Calculated volume per atom and formation energy of crystals of space group Pmm2

The table below lists the volume per atom and formation energy of 13 crystals of space group Pmm2. I calculate all values with rVV10 in VASP.

| crystal | volume per atom (Å³) | formation energy (eV/atom) |
|---|---|---|
| GaB3P2N2 | 13.98 | −0.0951 |
| SrPbPBr | 41.30 | −0.8566 |
| CuIrWMo | 14.98 | −0.0093 |
| SrPbPCl | 38.84 | −0.9516 |
| Cd4Te2SeS | 27.12 | −0.3613 |
| Ru11Mo | 14.28 | −0.0107 |
| Nb2WMoSe6S2 | 21.49 | −0.7499 |
| CoRu11 | 13.87 | 0.0300 |
| SrPbPI | 44.30 | −0.7255 |
| GaB3Sb2N2 | 15.98 | 0.4994 |
| RhRu11 | 14.14 | −0.0006 |
| NbMoSe3S | 21.43 | −0.7775 |
| NbWSe3S | 21.51 | −0.7181 |

Crystals with a larger volume per atom mostly have a lower formation energy, though not without exception. Compare GaB3Sb2N2 with GaB3P2N2. The volume per atom is 15.98 Å³ for GaB3Sb2N2 and 13.98 Å³ for GaB3P2N2. The formation energy is 0.4994 eV/atom and −0.0951 eV/atom. So GaB3Sb2N2 has the larger volume per atom and yet the higher formation energy. The volume per atom ranges from 13.87 Å³ for CoRu11 up to 44.30 Å³ for SrPbPI.